### Calculated mean nearest-neighbour distance and density of crystals that contain oxygen

For 19 crystals that contain oxygen, the mean nearest-neighbour distance and density given below were calculated with MACE-MPA-0, using MACE. The column of mean atomic mass depends only on the formula of each crystal, not on the calculations.

```
crystal             mean atomic mass (u)  mean nearest-neighbour distance (Å)  density (g/cm³)
TiSiO4 (Cc)                        23.32                                1.662            1.993
NbVO4 (Pmma)                       34.64                                1.903            3.074
ScBO3 (R-3c)                       20.75                                1.539            3.341
MgZnO2 (C2)                        30.42                                1.990            4.111
Sc2CdO4 (spinel)                   38.05                                2.146            4.749
Zr2HfVO8 (C222)                    44.99                                2.022            5.360
Ti4AlInO2 (P-6m2)                  45.66                                2.308            5.564
InFeO3 (P6_3/mmc)                  43.73                                2.049            5.842
Ba2Ti3PbO9 (P3m1)                  51.30                                2.043            6.407
Zn6GeO7 (C2/m)                     41.21                                2.136            6.413
GeSn3O8 (Immm)                     46.40                                1.988            6.510
ZnAlAuO4 (R3m)                     50.48                                1.981            7.102
SrHfCuO4 (I4mm)                    56.24                                2.072            7.349
Mg2CdHg3O6 (R3)                    71.57                                2.098            7.465
ZnBi2O6 (P4_2/mnm)                 64.37                                2.114            7.915
ZrPbBi2O6 (R32)                    81.24                                2.169            8.054
Gd2CuO4 (I4/mmm)                   63.15                                2.145            8.056
KPb2BiO6 (I-42m)                   75.85                                2.279            8.235
Ir3WO8 (R-3)                       74.04                                2.031           11.843
```

Ir3WO8 has the highest density in the table, 11.843 g/cm³. The lowest value, 1.993 g/cm³, belongs to TiSiO4. The mean atomic mass and the density tend to increase together across the table.

Although Ti4AlInO2 has a higher mean atomic mass than Zn6GeO7 (45.66 u and 41.21 u), its density of 5.564 g/cm³ is lower than the 6.413 g/cm³ of Zn6GeO7. Density is the ratio of mean atomic mass to volume per atom, so the larger volume per atom of Ti4AlInO2 (13.63 Å³, against 10.67 Å³ for Zn6GeO7) makes it the less dense crystal in spite of its heavier atoms. Averaged over the 3 crystals that contain bismuth, the density is 8.068 g/cm³. Over the other crystals it is 5.949 g/cm³.